The table below gives the maximum gap near the Fermi level, maximum shift of a host atom and outward shift of the neighbours of 12 point defects in crystals that contain selenium, calculated with r2SCAN+D3(BJ) in VASP 6.6.1.

```
crystal     crystal structure                                               defect  max. gap near the Fermi level (eV)  max. shift of a host atom (Å)  mean outward shift of neighbours (Å)
InSe                      R3m           In vacancy (site 2 of 2), cell of 27 atoms                                1.03                          1.340                                −0.758
GaInSe2                 P-3m1                         Ga vacancy, cell of 31 atoms                                0.61                          1.137                                −0.536
WMoSe4                  P-3m1           Se vacancy (site 2 of 4), cell of 35 atoms                                0.79                          0.094                                −0.086
In2TeSe                   R3m                  Se-on-Te antisite, cell of 28 atoms                                0.57                          0.078                                −0.062
Mo2Se3S                  Imm2  Mo vacancy (next to 2 S and 4 Se), cell of 23 atoms                                0.38                          0.165                                −0.048
WMoSe2S2                 P3m1           Se vacancy (site 4 of 4), cell of 35 atoms                                0.30                          0.046                                −0.032
WSeS                    P-3m1            S vacancy (site 2 of 2), cell of 35 atoms                                0.39                          0.049                                −0.026
Sn4SeS7                    Cm    Se-on-Sn antisite (site 4 of 4), cell of 24 atoms                                1.15                          0.041                                −0.017
Ga2In2Se3S               P3m1                   Se-on-S antisite, cell of 32 atoms                                1.14                          0.032                                 0.028
Hf3Se5S                  P3m1                   Se-on-S antisite, cell of 36 atoms                                0.75                          0.038                                 0.033
GeSn2Se6                P-31m                         Se vacancy, cell of 26 atoms                                0.39                          0.313                                 0.248
HfSeS                    P3m1                         Se vacancy, cell of 26 atoms                                1.37                          0.305                                 0.305
```

Within this set of crystals, the maximum gap near the Fermi level cannot be read off from the outward shift of the neighbours. The maximum gap near the Fermi level ranges from 0.30 eV for the Se vacancy in WMoSe2S2 to 1.37 eV for the Se vacancy in HfSeS. The mean maximum gap near the Fermi level is 0.49 eV for the 3 crystals that contain molybdenum and 0.82 eV for the remainder.